Entries: 19 crystals of three elements. For each, mean nearest-neighbour distance and density as calculated with PBEsol (GPAW 26.7.0).

```
crystal                    mean nearest-neighbour distance (Å)  density (g/cm³)
Ta3AlC2 (P6_3/mmc)                                      2.2924           12.560
Ag5Au4Sn3 (P3m1)                                        2.8566           12.540
MnNi6Pt (P4/mmm)                                        2.4886           11.086
In3Ni2Au (Cccm)                                         2.6542            9.825
ZrPbN2 (R-3m)                                           2.3446            9.399
BeHgF3 (cubic perovskite)                               2.0344            8.345
Zr5CuSn3 (P6_3/mcm)                                     2.8102            7.903
RhSbS (P2_13)                                           2.4572            7.834
HfTiO4 (P-4m2)                                          1.9873            7.793
SnPbTe2 (P4/mmm)                                        3.1781            7.512
InCuO3 (R3m)                                            1.9402            6.639
In5BiSb4 (Imm2)                                         2.8207            6.041
GeSnSe2 (Pm)                                            2.7008            5.879
Al6Co2Pt (Immm)                                         2.4435            5.624
Ga2In3As5 (C2)                                          2.5160            5.498
Cu3SbS4 (P-43m)                                         2.3954            4.753
Si5Ge6Pb (P-4m2)                                        2.4376            4.750
CuAsS2 (P-4m2)                                          2.3479            4.455
MgZnO2 (Pc)                                             1.9681            4.262
```

Range of density: from 4.262 g/cm³ for MgZnO2 to 12.560 g/cm³ for Ta3AlC2. No clear relation between density and mean nearest-neighbour distance in this table.